Calculated maximum zone-centre phonon frequency without LO shift, mean nearest-neighbour distance and minimum optical phonon frequency of crystals of four elements

Listed below are the maximum zone-centre phonon frequency without LO shift, mean nearest-neighbour distance and minimum optical phonon frequency of 12 crystals of four elements. None of the values is taken from experiment: each was calculated with PET-OMat-S, with UPET 0.3.1 used for the runs.

```
crystal,structure,"max. phonon at Γ, no LO shift (cm⁻¹)",mean nearest-neighbour distance (Å),min. optical phonon at Γ (cm⁻¹)
Y2MoGeS8,I-4m2,491,2.315,-48
CoNi2PdGe4,Pm,272,2.385,97
Ti2NbCN2,I4/mmm,616,2.131,158
Ta2Nb2CN3,P4/mmm,562,2.222,-242
Al3CuAs2S2,P-4m2,423,2.376,73
MnPbPF,P4/nmm,587,2.396,31
InBAsP,Pmm2,579,2.201,85
Al8Ni2PtRu,C2,383,2.518,86
MgZn2HgTe4,P-4m2,270,2.732,29
VBi2AsO8,I-4,774,1.863,70
CoGeSnO4,Pm,718,1.932,-83
In2BSb2As,I-4m2,459,2.533,43
```

The highest maximum zone-centre phonon frequency without LO shift in the table is found for VBi2AsO8, at 774 cm⁻¹, and the lowest maximum zone-centre phonon frequency without LO shift for MgZn2HgTe4, at 270 cm⁻¹. A tendency can be seen in the table: where the mean nearest-neighbour distance is larger, the maximum zone-centre phonon frequency without LO shift is usually lower. An exception to this is found in MnPbPF and Y2MoGeS8. The mean nearest-neighbour distance of MnPbPF is larger (2.396 Å against 2.315 Å), yet its maximum zone-centre phonon frequency without LO shift is higher, at 587 cm⁻¹ compared with 491 cm⁻¹. Although the mean nearest-neighbour distance is almost equal for CoNi2PdGe4 (2.385 Å) and MnPbPF (2.396 Å), a clear difference in maximum zone-centre phonon frequency without LO shift is found, 272 cm⁻¹ compared with 587 cm⁻¹.

A sign convention is used for the phonon frequencies in the table: an imaginary frequency is given as a negative number. A structure with such a frequency is not stable in the form shown.